Below you will find 7 crystals that contain potassium. Their band gaps were calculated with LDA, and VASP was the program used. These calculations start from structures that had already been relaxed with PBEsol. The column with the mean atomic mass is worked out from the formula and is not an output of the calculations.

```
crystal     structure  band gap (eV)  mean atomic mass (u)
KBe2BO3F2        R-3c           5.91                  17.1
Cs3KPb2O6          Pm           1.44                  79.0
KMo3Te3        P6_3/m           0.00                 101.4
K2BrCl         P4/mmm           4.38                  48.4
K4Br3Cl         Pm-3m           4.24                  53.9
Cs3KAg4F12       P422           0.00                  54.9
KMnFeAs2         Cmme           0.00                  59.9
```

Look at K4Br3Cl next to Cs3KAg4F12. Both have about the same mean atomic mass (53.9 u against 54.9 u), but the band gap is 4.24 eV for K4Br3Cl and 0.00 eV for Cs3KAg4F12. Next, compare mean atomic mass and band gap. In this table, a higher mean atomic mass usually goes along with a smaller band gap. Not every pair follows it. Compare Cs3KPb2O6 and Cs3KAg4F12: the mean atomic mass of Cs3KPb2O6 is 79.0 u, that of Cs3KAg4F12 is 54.9 u, but for the band gap we find 1.44 eV for Cs3KPb2O6 and 0.00 eV for Cs3KAg4F12, so the band gap of Cs3KPb2O6 is larger.